Table of density of states near the Fermi level, lattice parameter c and mean nearest-neighbour distance for crystals with the hcp structure

The density of states near the Fermi level, lattice parameter c and mean nearest-neighbour distance shown here for 8 crystals with the hcp structure are calculated values. CP2K was used, with LDA as the method.

```
crystal  DOS within 0.2 eV of the Fermi level (states/eV per atom)  c (Å)  mean nearest-neighbour distance (Å)
Ni                                                            1.90   3.98                               2.4228
Ti                                                            1.06   4.55                               2.8143
Zn                                                            0.19   4.85                               2.5632
Ge                                                            0.41   4.98                               2.9005
Zr                                                            1.03   5.10                               3.1291
Sn                                                            0.49   5.29                               3.2762
Y                                                             1.90   5.54                               3.4429
La                                                            1.67   6.09                               3.6577
```

The lattice parameter c of La, 6.09 Å, is the largest value in the table. At the other end, 3.98 Å is obtained for Ni. When the crystals are compared by lattice parameter c, those with the larger values are mostly found to have a larger mean nearest-neighbour distance too. An exception is found for Zn and Ti: the lattice parameter c of Zn is larger (4.85 Å against 4.55 Å), yet its mean nearest-neighbour distance is smaller (2.5632 Å against 2.8143 Å).